The Fermi velocity, density, density of states at the Fermi level and mean nearest-neighbour distance in the following table are calculated values. They were obtained with PBE+D3(BJ) in VASP 6.6.1 for 8 crystals of two elements.

| crystal | structure | mean Fermi velocity (×10⁵ m/s) | density (g/cm³) | DOS at the Fermi level (states/eV per atom) | mean nearest-neighbour distance (Å) |
|---|---|---|---|---|---|
| InAs | P4/nmm | 5.09 | 6.7 | 0.170 | 2.80 |
| HfCl | R-3m | 2.59 | 8.3 | 0.235 | 2.60 |
| GaTe | rock salt | 11.98 | 6.7 | 0.379 | 2.91 |
| IrTe2 | CdI2 type | 6.11 | 10.5 | 0.579 | 2.66 |
| TaS2 | R3m | 2.79 | 7.4 | 0.767 | 2.46 |
| BiI | zinc blende | 3.50 | 5.4 | 1.218 | 3.22 |
| ZrCl | wurtzite | 2.60 | 5.2 | 1.315 | 2.59 |
| CrBr2 | CdI2 type | 1.42 | 4.7 | 1.456 | 2.64 |

Of all crystals in the table, CrBr2 has the highest density of states at the Fermi level (1.456 states/eV per atom), and InAs has the lowest density of states at the Fermi level (0.170 states/eV per atom). On the whole, the density of states at the Fermi level falls as the density rises: where the density is higher, the density of states at the Fermi level is mostly lower. Not every pair fits. Take IrTe2 (density 10.5 g/cm³, density of states at the Fermi level 0.579 states/eV per atom) and InAs (density 6.7 g/cm³, density of states at the Fermi level 0.170 states/eV per atom): IrTe2 has the higher density, yet its density of states at the Fermi level is higher.